**Table of mean nearest-neighbour distance and band gap for crystals that contain caesium**

Each row gives one of 15 crystals that contain caesium, with the mean nearest-neighbour distance and band gap calculated with LDA in GPAW 26.7.0.

| crystal | mean nearest-neighbour distance (Å) | band gap (eV) |
|---|---|---|
| CsGaO2 (Fd-3m) | 2.2497 | 2.798 |
| Cs2AgBiF6 (Fm-3m) | 2.4360 | 2.348 |
| CsPbF3 (cubic perovskite) | 2.5542 | 2.220 |
| CsICl2 (R-3m) | 2.7671 | 1.945 |
| CsPbBr3 (I4/mcm) | 3.0495 | 1.377 |
| CsBiSe2 (R-3m) | 3.0726 | 0.958 |
| Cs2AgSbCl6 (Fm-3m) | 2.8010 | 0.941 |
| Cs2AgBiBr6 (Fm-3m) | 2.9435 | 0.918 |
| Cs2InAgCl6 (Fm-3m) | 2.7302 | 0.602 |
| CsTlCl3 (Fm-3m) | 2.8432 | 0.364 |
| CsBi2 (cubic Laves) | 3.5592 | 0.000 |
| CsBa2 (P6_3/mmc) | 4.3794 | 0.000 |
| CsNa2 (P6_3/mmc) | 3.9200 | 0.000 |
| Cs4BaNa7 (P-3m1) | 3.9167 | 0.000 |
| CsK2 (P6_3/mmc) | 4.4632 | 0.000 |

CsK2 has the largest mean nearest-neighbour distance in the table (4.4632 Å). The smallest belongs to CsGaO2 (2.2497 Å). As a rule, the mean nearest-neighbour distance is smaller where the band gap is larger, with some exceptions. Compared with Cs2InAgCl6, CsPbBr3 has the larger band gap (1.377 eV against 0.602 eV) and still the larger mean nearest-neighbour distance (3.0495 Å against 2.7302 Å). Band gaps calculated with LDA are usually smaller than measured ones.